Below you find the minimum direct gaps for 7 crystals that contain oxygen. The numbers are calculated values. We used B3LYP in Quantum ESPRESSO 7.5. We did not relax the structures with the same method. That step was done with PBEsol. Unlike the other columns, the mean atomic mass depends only on the formula.

| crystal | structure | mean atomic mass (u) | minimum direct gap (eV) |
|---|---|---|---|
| BaO | rock salt | 77 | 3.7 |
| ScBO3 | R-3c | 21 | 6.6 |
| Ba2ZrTiO6 | P4mm | 51 | 4.4 |
| RbNbO3 | P4mm | 45 | 4.4 |
| ZrTiSi2O8 | Pm | 27 | 6.4 |
| ZrHfSi2O8 | Pm | 38 | 7.0 |
| BaTiO3 | cubic perovskite | 47 | 3.7 |

Compare the minimum direct gap with the mean atomic mass. On the whole, a larger minimum direct gap comes with a lower mean atomic mass. Take Ba2ZrTiO6 and BaTiO3. The minimum direct gap of Ba2ZrTiO6 is larger, 4.4 eV against 3.7 eV. But its mean atomic mass is higher, 51 u against 47 u. The 3 crystals that contain barium have a mean minimum direct gap of 3.9 eV. For the others the mean is 6.1 eV.